## Results for crystals of space group P4_32_12 that contain oxygen: band gap on the k-point mesh, lattice parameter a, formation energy and maximum atomic spin moment

For 7 crystals of space group P4_32_12 that contain oxygen, the band gap on the k-point mesh, lattice parameter a, formation energy and maximum atomic spin moment were calculated with PBE+U using VASP. The results are collected in the following table. Zero stands for any gap under 0.1 eV.

| crystal | gap on the k-point mesh (eV) | a (Å) | formation energy (eV/atom) | max. spin moment of an atom (μB) |
|---|---|---|---|---|
| Mn2Ag2O3 | 0.6 | 6.544 | −1.169 | 4.54 |
| Tl2Co2O3 | 0.8 | 6.424 | −0.936 | 2.62 |
| Na2Mn2O3 | 1.0 | 6.490 | −1.802 | 4.50 |
| Mn2Tl2O3 | 1.0 | 6.617 | −1.352 | 4.51 |
| Li2Fe2O3 | 1.6 | 6.047 | −1.724 | 3.66 |
| Li2Co2O3 | 1.6 | 5.921 | −1.627 | 2.58 |
| K2Ni2O3 | 2.1 | 6.228 | −1.161 | 1.73 |

The lattice parameter a ranges from 5.921 Å for Li2Co2O3 to 6.617 Å for Mn2Tl2O3. A larger lattice parameter a mostly goes together with a larger maximum atomic spin moment in this table.

Not every pair follows the trend, however. Tl2Co2O3 has a larger lattice parameter a than Li2Fe2O3, with 6.424 Å compared with 6.047 Å, but its maximum atomic spin moment of 2.62 μB is smaller than the 3.66 μB of Li2Fe2O3. The mean lattice parameter a is 6.550 Å for the 3 crystals that contain manganese and 6.155 Å for all other crystals in the table.